### Mean nearest-neighbour distance, surface energy and work function in a set of films with (0001) faces

Here we look at 12 films with (0001) faces. Their mean nearest-neighbour distance, surface energy and work function were calculated with PBE in VASP and are given in the table.

| crystal | crystal structure | film | mean nearest-neighbour distance (Å) | surface energy (J/m²) | work function (eV) |
|---|---|---|---|---|---|
| Tl(0001) | hcp | 11.1 Å | 3.3943 | 0.265 | 3.426 |
| LiAg2(0001) | P-3m1 | 20.4 Å | 2.7620 | 0.554 | 3.971 |
| LiZn3(0001) | P6_3/mmc | 4.4 Å | 2.6975 | 0.714 | 3.787 |
| Al(0001) | hcp | 9.4 Å | 2.8566 | 0.810 | 4.029 |
| In3Ni2(0001) | P-3m1 | 16.1 Å | 2.6692 | 0.997 | 4.165 |
| Pt2Si3(0001) | P6_3/mmc | 18.1 Å | 2.4593 | 1.111 | 4.324 |
| Ga3Ni2(0001) | P-3m1 | 9.8 Å | 2.4463 | 1.339 | 4.279 |
| GaP(0001) | R-3m | 19.3 Å | 2.3232 | 1.439 | 4.561 |
| Ti(0001) | hcp | 9.3 Å | 2.7384 | 1.959 | 4.436 |
| Rh(0001) | hcp | 8.8 Å | 2.6745 | 1.987 | 5.247 |
| TaSi2(0001) | P6_222 | 11.0 Å | 2.5949 | 2.367 | 4.198 |
| Fe3Co2(0001) | R-3m | 12.3 Å | 2.3925 | 2.556 | 4.381 |

The surface energy and the work function mostly rise together here. The tendency does not hold everywhere. Compare TaSi2(0001) and GaP(0001): the surface energy is 2.367 J/m² for TaSi2(0001) and 1.439 J/m² for GaP(0001), while the work function is 4.198 eV for TaSi2(0001) and 4.561 eV for GaP(0001), so the work function of TaSi2(0001) is smaller. The surface energy spans from 0.265 J/m² for Tl(0001) to 2.556 J/m² for Fe3Co2(0001).